Calculated gap between filled and empty levels, maximum shift of a host atom and outward shift of the neighbours of point defects in crystals that contain selenium

This table holds calculated gap between filled and empty levels, maximum shift of a host atom and outward shift of the neighbours for 6 point defects in crystals that contain selenium. I ran the calculations in tblite 0.8.0 at the GFN1-xTB level.

```
crystal   crystal structure                                                      defect  gap between filled and empty levels (eV)  max. shift of a host atom (Å)  mean outward shift of neighbours (Å)
WMoSe2S2               P3m1                  Se vacancy (next to 3 W), cell of 23 atoms                                     0.222                            0.1                                  -0.1
WSe2                      –                   Se-on-W antisite, sheet, cell of 36 atoms                                     0.429                            0.1                                   0.1
PtSe2                     –                         Pt vacancy, sheet, cell of 35 atoms                                     0.569                            0.8                                  -0.2
ZrSeS                     –  Zr vacancy (next to 2 S and 4 Se), sheet, cell of 35 atoms                                     0.838                            0.7                                  -0.2
WSeS                      –                          S vacancy, sheet, cell of 35 atoms                                     1.360                            0.2                                  -0.1
WMoSeS3                P3m1                          W-on-Mo antisite, cell of 24 atoms                                     1.422                            0.0                                   0.0
```

- As a rule, the maximum shift of a host atom falls as the outward shift of the neighbours rises in this table, though not in every case.
- One deviation concerns the Se-on-W antisite in WSe2 and the W-on-Mo antisite in WMoSeS3: with 0.1 Å against 0.0 Å, the Se-on-W antisite in WSe2 has the larger outward shift of the neighbours, yet its maximum shift of a host atom, 0.1 Å, is larger than the 0.0 Å of the W-on-Mo antisite in WMoSeS3.
- The maximum shift of a host atom of the Pt vacancy in PtSe2, 0.8 Å, is the largest in the table, and that of the W-on-Mo antisite in WMoSeS3, 0.0 Å, is the smallest.